For 11 hydrogen interstitials, we calculated the maximum shift of a host atom and density of states near the Fermi level with PBEsol in Quantum ESPRESSO, and the results are gathered in the table below.

| crystal | crystal structure | defect | max. shift of a host atom (Å) | DOS within 0.4 eV of the Fermi level (states/eV per atom) |
|---|---|---|---|---|
| Si5Ge3C2 | R3m | H interstitial, cell of 31 atoms | 0.92 | 0.15 |
| K | fcc | H interstitial, cell of 28 atoms | 0.28 | 0.72 |
| YSe | rock salt | H interstitial, cell of 33 atoms | 0.22 | 0.48 |
| Sr3AlO | Pm-3m | H interstitial, cell of 41 atoms | 0.09 | 0.63 |
| WN | NiAs type | H interstitial, cell of 37 atoms | 0.09 | 0.41 |
| Hf | hcp | H interstitial, cell of 37 atoms | 0.08 | 0.88 |
| NbN | WC type | H interstitial, cell of 37 atoms | 0.06 | 0.10 |
| HfB2 | P6/mmm | H interstitial, +1.6% biaxial strain in the (0001) plane, cell of 25 atoms | 0.05 | 0.13 |
| ZrN | NiAs type | H interstitial, cell of 37 atoms | 0.04 | 0.25 |
| Cu | hcp | H interstitial, cell of 37 atoms | 0.04 | 0.30 |
| W2C | P-31m | H interstitial, cell of 28 atoms | 0.03 | 0.54 |

The maximum shift of a host atom does not follow the density of states near the Fermi level in any clear way across this table. The maximum shift of a host atom ranges from 0.03 Å for the H interstitial in W2C up to 0.92 Å for the H interstitial in Si5Ge3C2.